The table lists the surface energy and mean nearest-neighbour distance of 10 films that contain zinc, calculated with PET-OMAD-S in UPET 0.3.1.

| crystal | crystal structure | film | surface energy (J/m²) | mean nearest-neighbour distance (Å) |
|---|---|---|---|---|
| Mg2ZnO3(001) | Immm | 4.5 Å | 2.317 | 2.07 |
| ZnGeO3(11-20) | R3c | 5.0 Å | 1.080 | 1.87 |
| ZnO(10-10) | wurtzite | 14.0 Å | 0.992 | 1.93 |
| Zn2SeS(010) | Cm | 5.8 Å | 0.474 | 2.30 |
| NaZnSb(100) | P4/nmm | 8.9 Å | 0.411 | 2.80 |
| Zn2CdSe3(11-20) | P3m1 | 6.1 Å | 0.373 | 2.43 |
| ZnTe(110) | zinc blende | 8.6 Å | 0.313 | 2.59 |
| ZnCd2Se3(100) | I-4m2 | 4.3 Å | 0.298 | 2.47 |
| Mg2Zn2Te3S(010) | Cm | 8.5 Å | 0.282 | 2.48 |
| ZnCdTe2(110) | I-42d | 8.9 Å | 0.280 | 2.64 |

Mg2ZnO3(001) had the highest surface energy, 2.317 J/m², and ZnCdTe2(110) the lowest, 0.280 J/m². Where the mean nearest-neighbour distance was larger, the surface energy was usually lower. NaZnSb(100) and ZnCd2Se3(100) went against this. NaZnSb(100) had the larger mean nearest-neighbour distance, 2.80 Å against 2.47 Å, but its surface energy, 0.411 J/m², was higher than the 0.298 J/m² of ZnCd2Se3(100). Taken as a group, the 3 crystals that contain oxygen averaged 1.463 J/m² in surface energy, the remaining ones 0.347 J/m².